Table of Young's modulus and volume per atom for crystals that contain platinum

The Young's modulus and volume per atom in the following table are calculated values. They were obtained with PET-OMAD-S in UPET 0.3.1 for 12 crystals that contain platinum.

```
crystal         structure  Young's modulus (GPa)  volume per atom (Å³)
PtPb4                Ccce                   22.2                27.164
GaCd3Pt2            Pn-3m                   33.1                20.365
Pt3PbS4              Pmmm                   35.3                20.953
PtTe2           CdI2 type                   63.2                24.462
Lu3In2Pt3Sn          Amm2                  109.8                20.328
ZrPt3Si3Ge             Pm                  127.6                15.730
TaPtSi2            Pmn2_1                  139.0                14.486
Pt2SiGe              Pmma                  154.4                15.096
Ti3Al6CuPt2          Imm2                  158.6                14.822
HfPtSi       half-Heusler                  158.7                18.369
PdPt3Si3Ge             Pm                  164.3                15.102
PtRe                 Pmma                  369.3                14.615
```

As a tendency, a crystal with a larger volume per atom has a lower Young's modulus. PdPt3Si3Ge and TaPtSi2 go against this tendency. The volume per atom is 15.102 Å³ for PdPt3Si3Ge and 14.486 Å³ for TaPtSi2, so it is larger for PdPt3Si3Ge, but the Young's modulus of PdPt3Si3Ge is higher: 164.3 GPa compared with 139.0 GPa. Of all crystals in the table, PtRe has the highest Young's modulus (369.3 GPa), and PtPb4 has the lowest Young's modulus (22.2 GPa). Compare TaPtSi2 and PtRe. Their volume per atom is almost equal, at 14.486 Å³ and 14.615 Å³, while the Young's modulus is 139.0 GPa for TaPtSi2 and 369.3 GPa for PtRe.